Listed here are 16 crystals of three elements together with their band gap and density, each value having been calculated at the LDA level in CP2K.

```
crystal            band gap (eV)  density (g/cm³)
ScNO4 (I4_1/amd)           3.418              3.7
Mg2SeS (R3m)               2.405              2.7
ZnGa2S4 (I-4)              2.260              4.0
TiSiC2 (R3m)               1.218              3.7
Al2Ga3As5 (R3m)            0.844              4.8
Al4GaSb5 (R3m)             0.729              4.6
Cd4TeS3 (Cm)               0.246              5.3
SnPb3Te4 (P4/mmm)          0.193              8.2
Y2TeSe2 (I-4m2)            0.171              4.8
Ga2PN (P3m1)               0.000              5.0
B4AsN3 (P3m1)              0.000              4.5
Al2Bi2Te3 (R-3m)           0.000              7.2
TiVC2 (P4/mmm)             0.000              5.6
TiMoN (I-4m2)              0.000              7.6
Ga2BiSb (P4mm)             0.000              7.8
GaB3Sb4 (P-43m)            0.000              6.2
```

Splitting the table into the 3 crystals that contain sulfur and the remainder gives mean band gaps of 1.637 eV and 0.506 eV, respectively. A larger band gap is usually accompanied by a lower density in this table. An exception is Cd4TeS3 compared with B4AsN3. Its band gap is larger: 0.246 eV versus 0.000 eV. Its density is higher: 5.3 g/cm³ versus 4.5 g/cm³.

Band gaps calculated with LDA are usually smaller than measured ones.